For 17 films that contain nitrogen, the table gives work function and surface energy as calculated with PBEsol in VASP.

```
crystal         crystal structure    film  work function (eV)  surface energy (J/m²)
Ta5NbN6(10-10)              P-62m   4.5 Å                4.60                  3.627
Hf4CN3(010)                  C2/m   4.8 Å                3.60                  3.436
Zr3Hf2N5(100)                C2/m   9.3 Å                3.99                  2.912
Nb2AlN3(100)                 C2/m   9.3 Å                3.61                  2.877
Zr2TiN3(001)                 Immm  18.9 Å                2.97                  2.864
Sc3InN4(11-20)               R-3m   4.8 Å                3.70                  2.763
TaN(10-10)              NiAs type  10.2 Å                4.12                  2.554
MgGeN2(10-10)                R-3m   3.4 Å                5.35                  2.381
Zr2Ti3N5(001)                C2/m  19.5 Å                2.27                  2.150
WMoN2(110)                   Pmm2   9.1 Å                3.92                  2.034
WN(11-20)                 WC type   5.7 Å                4.53                  2.014
MoN(110)                   I4/mmm   8.0 Å                3.83                  1.972
Zr2HfCN2(010)                Imm2   6.9 Å                2.64                  1.704
Hf2NbN3(001)                 Cmcm   4.5 Å                3.17                  1.579
TiTa2N3(001)               I4/mmm  19.5 Å                3.03                  1.235
LaNiBN(001)                P4/nmm  22.1 Å                2.23                  0.983
ScBN2(001)                   C2/m   9.8 Å                4.74                  0.274
```

No clear link between the work function and the surface energy can be seen here. Ta5NbN6(10-10) shows the highest surface energy here (3.627 J/m²), ScBN2(001) the lowest (0.274 J/m²). With a work function of 4.60 eV and 4.53 eV, Ta5NbN6(10-10) and WN(11-20) are close, but their surface energy differs clearly, 3.627 J/m² against 2.014 J/m².